For 8 crystals of space group Imm2 that contain nitrogen, the minimum direct gaps shown below come from calculations with r2SCAN+D3(BJ), run in VASP 6.6.1. No calculation was needed for the mean atomic mass, which the formula determines.

<table>
<tr><th>crystal</th><th>minimum direct gap (eV)</th><th>mean atomic mass (u)</th></tr>
<tr><td>AlB3As2N2</td><td>1.182</td><td>30</td></tr>
<tr><td>InB3As2N2</td><td>1.244</td><td>41</td></tr>
<tr><td>GaB3As2N2</td><td>1.362</td><td>35</td></tr>
<tr><td>AgNO2</td><td>1.735</td><td>38</td></tr>
<tr><td>GaB7N8</td><td>2.197</td><td>16</td></tr>
<tr><td>GaB3N4</td><td>2.575</td><td>20</td></tr>
<tr><td>AlB7N8</td><td>3.251</td><td>13</td></tr>
<tr><td>AlBN2</td><td>3.310</td><td>16</td></tr>
</table>

As a rule, the minimum direct gap falls as the mean atomic mass rises in this table. Not every pair fits. With a mean atomic mass of 38 u, AgNO2 is ahead of AlB3As2N2 at 30 u, but its minimum direct gap of 1.735 eV is larger than the 1.182 eV of AlB3As2N2. Among the 3 crystals that contain arsenic, the mean minimum direct gap is 1.263 eV. For all the others it is 2.614 eV.